Calculated density of states near the Fermi level and formation energy of crystals that contain tantalum

In the table, 18 crystals that contain tantalum are listed together with their density of states near the Fermi level and formation energy, obtained from LDA calculations performed in ABINIT 10.8.3. The mean atomic mass in the table is not a calculated result but follows from the chemical formula.

```
crystal            mean atomic mass (u)  DOS within 0.2 eV of the Fermi level (states/eV per atom)  formation energy (eV/atom)
Ta3Au (Pm-3n)                     185.0                                                      1.338                     -0.0951
TaNbNi2 (P4/mmm)                   97.8                                                      0.929                     -0.1922
TaNbRu2 (P4/mmm)                  119.0                                                      0.828                     -0.2634
TaN (zinc blende)                  97.5                                                      0.640                     -1.0619
TaRuO4 (Cmmm)                      57.7                                                      0.638                     -2.2796
TaNbMo2 (P4/mmm)                  116.4                                                      0.574                     -0.1689
TaNbMo2 (Heusler)                 116.4                                                      0.569                     -0.1666
TaVF (Cm)                          83.6                                                      0.515                     -1.0168
TaMo3 (Cmmm)                      117.2                                                      0.473                     -0.0786
TaAl3 (P4/mmm)                     65.5                                                      0.414                     -0.1059
TaW3 (Cmmm)                       183.1                                                      0.382                     -0.0683
TaAl (Cmmm)                       104.0                                                      0.351                     -0.2282
TiTaC2 (P4/mmm)                    63.2                                                      0.289                     -0.9008
HfTaC2 (P4/mmm)                    95.9                                                      0.263                     -0.9216
TaNbN2 (P3m1)                      75.5                                                      0.250                     -1.1347
TaVN2 (P-6m2)                      65.0                                                      0.108                     -1.5800
Ta2NbN3 (P-6m2)                    82.8                                                      0.083                     -1.6181
TaN (WC type)                      97.5                                                      0.037                     -1.6322
```

A broad positive relation between mean atomic mass and formation energy is observed: a higher mean atomic mass mostly goes with a higher formation energy. A counterexample is TaN (WC type), whose mean atomic mass (97.5 u) is higher than that of TiTaC2 (63.2 u) but whose formation energy (-1.6322 eV/atom) is lower than the value for TiTaC2 (-0.9008 eV/atom). TaAl3 and TaVN2 have nearly the same mean atomic mass (65.5 u and 65.0 u) but clearly different formation energies (-0.1059 eV/atom and -1.5800 eV/atom).